### Surface energy and mean nearest-neighbour distance of selected films that contain chromium

Calculation setup: CHGNet 0.3.0, code the chgnet package. The table gives surface energy and mean nearest-neighbour distance for 11 films that contain chromium.

| crystal | crystal structure | film | surface energy (J/m²) | mean nearest-neighbour distance (Å) |
|---|---|---|---|---|
| CrTe(10-10) | NiAs type | 10.7 Å | 0.16 | 2.79 |
| CrSe(10-10) | NiAs type | 13.1 Å | 0.27 | 2.63 |
| NaCrSeS(11-20) | R3m | 5.5 Å | 0.38 | 2.50 |
| CrAu4(110) | I4/m | 13.8 Å | 0.39 | 2.79 |
| CrF2(001) | P2_1/c | 9.4 Å | 0.53 | 2.02 |
| CrSi2(0001) | P6_222 | 6.3 Å | 0.57 | 2.43 |
| CrSb(11-20) | NiAs type | 8.0 Å | 0.68 | 2.71 |
| CrAg2O2(10-10) | P-3m1 | 10.1 Å | 0.72 | 2.08 |
| CrB2(11-20) | P6/mmm | 4.4 Å | 1.51 | 1.86 |
| VCrP2(010) | Imm2 | 7.9 Å | 1.53 | 2.31 |
| CrB(001) | Cmcm | 21.7 Å | 2.23 | 1.97 |

Crystals with a larger mean nearest-neighbour distance tend to have a lower surface energy, though not without exceptions. Compare CrAu4(110) with CrSe(10-10): mean nearest-neighbour distance 2.79 Å against 2.63 Å, so CrAu4(110) has the larger mean nearest-neighbour distance. Its surface energy, 0.39 J/m², is still higher than the 0.27 J/m² of CrSe(10-10). CrSb(11-20) and NaCrSeS(11-20) are another exception: CrSb(11-20) has the larger mean nearest-neighbour distance (2.71 Å against 2.50 Å), yet its surface energy is higher (0.68 J/m² against 0.38 J/m²).